Crystals of space group R-3m: maximum zone-centre phonon frequency without LO shift and longitudinal speed of sound

So what we're looking at is maximum zone-centre phonon frequency without LO shift and longitudinal speed of sound for 14 crystals of space group R-3m, all calculated with PET-MAD-S 1.6 in UPET.

| crystal | max. phonon at Γ, no LO shift (cm⁻¹) | longitudinal speed of sound (km/s) |
|---|---|---|
| HfGe5N8 | 876 | 7.6 |
| Hf5GeN8 | 836 | 5.8 |
| GaAlN2 | 771 | 9.1 |
| Zr5C2N3 | 564 | 7.8 |
| LuYSe2F2 | 438 | 4.4 |
| LiAu4 | 408 | 2.9 |
| BaCdF4 | 342 | 4.1 |
| MgPbS2 | 266 | 4.5 |
| CdSn3S4 | 240 | 4.2 |
| Zn2Cu3 | 237 | 4.0 |
| Pb5Te2S3 | 231 | 3.2 |
| CuAgSn | 195 | 3.6 |
| Pb2SeS | 188 | 3.3 |
| CdPbSe2 | 156 | 3.4 |

- For longitudinal speed of sound, the two ends are GaAlN2 at 9.1 km/s and LiAu4 at 2.9 km/s.
- So longitudinal speed of sound and maximum zone-centre phonon frequency without LO shift tend to rise together, and a higher longitudinal speed of sound generally means a higher maximum zone-centre phonon frequency without LO shift.
- Against the trend, Zn2Cu3 has a higher longitudinal speed of sound than LiAu4, 4.0 km/s against 2.9 km/s, and a maximum zone-centre phonon frequency without LO shift that is lower, 237 cm⁻¹ against 408 cm⁻¹.
- For the longitudinal speed of sound, the 4 crystals that contain nitrogen give a mean of 7.6 km/s, and all the others a mean of 3.8 km/s.